## Computed density, formation energy and mean nearest-neighbour distance of crystals of space group Cm that contain sulfur

For 18 crystals of space group Cm that contain sulfur, the density, formation energy and mean nearest-neighbour distance listed in the table are results of calculations carried out with SIESTA at the LDA level.

```
crystal	density (g/cm³)	formation energy (eV/atom)	mean nearest-neighbour distance (Å)
VWMo2SO7	6.74	-2.197	2.0122
Zr2Se3S	5.48	-1.526	2.5943
NbWS4	6.46	-1.231	2.4044
TaWS4	7.87	-1.224	2.4109
Nb3WTeSe4S3	6.73	-0.903	2.4969
WMoSe2S2	7.51	-0.885	2.4365
Zn3SeS2	4.69	-0.772	2.3257
Na2ZnSnSe3S	4.30	-0.744	2.5351
Zn4TeSe2S	5.31	-0.548	2.3961
Cd4TeSe2S	5.72	-0.494	2.5770
Ge2Sn2SeS3	5.25	-0.453	2.7092
Sn2Se3S	5.90	-0.417	2.6671
Cd3Te2S	5.73	-0.394	2.6228
ZnCu2SnSe3S	5.53	-0.332	2.3331
ZnHg3Se2S2	7.30	-0.329	2.4588
Bi3Sb3Te6SeS2	7.17	-0.288	2.9647
Bi3Sb3Te6Se2S	7.25	-0.264	2.9833
Hg4TeSe2S	8.12	-0.226	2.5987
```

- Of the crystals in the table, Hg4TeSe2S has the highest density, at 8.12 g/cm³, while Na2ZnSnSe3S has the lowest, at 4.30 g/cm³.
- The formation energies do not follow the densities in any recognisable way across these crystals.
- With almost matching densities of 5.48 g/cm³ and 5.53 g/cm³, Zr2Se3S and ZnCu2SnSe3S nonetheless differ distinctly in formation energy (-1.526 eV/atom versus -0.332 eV/atom).